## Films with (100) faces that contain sulfur: ionisation energy, surface energy and band gap

The table lists ionisation energy, surface energy and band gap for 16 films with (100) faces that contain sulfur, all computed with PBEsol in GPAW.

```
crystal,crystal structure,film,ionisation energy (eV),surface energy (J/m²),band gap (eV)
CsCSN(100),Pnma,7.9 Å,5.46,0.106,4.164
Mg3TeSeS(100),Imm2,6.4 Å,5.45,0.490,2.104
AlPS4(100),I-4,8.3 Å,6.43,0.366,1.932
Ag3PS4(100),Pmn2_1,3.8 Å,5.30,0.441,1.785
K2S3(100),Cmc2_1,7.1 Å,4.67,0.265,1.656
ZnCd2S3(100),C2,18.0 Å,6.01,0.463,1.540
ZnCd2SeS2(100),I-4m2,8.1 Å,5.72,0.396,1.517
KLiZnS2(100),I-4m2,5.9 Å,4.52,0.707,1.379
BaSeS3(100),P2_1/m,10.9 Å,4.83,0.314,1.121
Ag2GeS3(100),Cmc2_1,11.7 Å,5.60,0.165,1.052
GaInS2(100),Pmn2_1,7.6 Å,5.79,0.471,1.038
MgHg2Te2S(100),Imm2,8.9 Å,5.30,0.271,0.655
HfSnS4(100),P2_1,12.4 Å,6.49,0.533,0.553
Cu2GeSe2S(100),Cmc2_1,17.3 Å,4.77,0.232,0.316
CuSbS2(100),Pnma,15.0 Å,5.12,0.467,0.220
Pb6TeSe2S3(100),C2/m,19.2 Å,4.36,0.432,0.148
```

I see no consistent link between the surface energy and the ionisation energy in these data. The highest surface energy belongs to KLiZnS2(100) (0.707 J/m²) and the lowest to CsCSN(100) (0.106 J/m²). The surface energy averages 0.522 J/m² over the 3 crystals that contain zinc and 0.350 J/m² over the rest.